This table gives the maximum gap near the Fermi level and substitution energy of 9 palladium-doped crystals. The values come from PBEsol calculations run in VASP 6.6.1.

| crystal | crystal structure | defect | max. gap near the Fermi level (eV) | substitution energy (eV) |
|---|---|---|---|---|
| BaSi2 | Pnma | Pd-doped, cell of 24 atoms | 0.3 | 0.6 |
| ScInCu2O4 | P2/m | Pd-doped, cell of 32 atoms | 0.7 | 1.0 |
| KY2CuS4 | Cmcm | Pd-doped, cell of 32 atoms | 0.7 | 0.8 |
| HfSn3O8 | Pmmm | Pd-doped, cell of 24 atoms | 0.8 | 4.3 |
| TiGeO4 | Cmmm | Pd-doped, cell of 24 atoms | 0.9 | 3.9 |
| TiO2 | Pbcn | Pd-doped, cell of 24 atoms | 1.2 | 8.4 |
| ZrO2 | P4_2/nmc | Pd-doped, cell of 48 atoms | 1.9 | 10.4 |
| Ba2CuClO2 | R-3m | Pd-doped, cell of 24 atoms | 2.1 | 1.2 |
| HfO2 | I4_1/amd | Pd-doped, −0.5% biaxial strain in the (001) plane, cell of 30 atoms | 2.1 | 10.8 |

The substitution energy and the maximum gap near the Fermi level tend to rise together. Where the substitution energy is higher, the maximum gap near the Fermi level is mostly larger too. Against the trend, the maximum gap near the Fermi level of Pd-doped TiO2 is smaller than that of Pd-doped Ba2CuClO2, at 1.2 eV against 2.1 eV. This holds although the substitution energy of Pd-doped TiO2 is higher, at 8.4 eV against 1.2 eV.